We use VASP to calculate, with PBE, the minimum direct gap and formation energy of 11 crystals of three elements. The table collects the results.

<table>
<tr><th>crystal</th><th>minimum direct gap (eV)</th><th>formation energy (eV/atom)</th></tr>
<tr><td>LiScF4 (R-3m)</td><td>5.89</td><td>-3.49</td></tr>
<tr><td>NbInO4 (P2_1/c)</td><td>2.37</td><td>-2.12</td></tr>
<tr><td>SrMgI4 (R-3m)</td><td>2.16</td><td>-1.28</td></tr>
<tr><td>Al5GaP6 (P31m)</td><td>2.12</td><td>-0.59</td></tr>
<tr><td>PtPbF6 (R-3m)</td><td>2.00</td><td>-1.78</td></tr>
<tr><td>K2PtCl6 (Fm-3m)</td><td>1.78</td><td>-1.25</td></tr>
<tr><td>B2SbAs (R3m)</td><td>1.27</td><td>0.25</td></tr>
<tr><td>ZnGeP2 (I-42d)</td><td>1.19</td><td>-0.22</td></tr>
<tr><td>CaGa2P2 (P6_3/mmc)</td><td>0.68</td><td>-0.69</td></tr>
<tr><td>InAuS3 (C2/c)</td><td>0.66</td><td>-0.21</td></tr>
<tr><td>In4BP5 (Cm)</td><td>0.54</td><td>-0.09</td></tr>
</table>

LiScF4 has the largest minimum direct gap in the table, 5.89 eV, and In4BP5 has the smallest minimum direct gap, 0.54 eV. The formation energy and the minimum direct gap mostly move in opposite directions in this table. The tendency fails for Al5GaP6 against K2PtCl6: the formation energy of Al5GaP6 is higher (-0.59 eV/atom versus -1.25 eV/atom), and still its minimum direct gap is larger (2.12 eV versus 1.78 eV).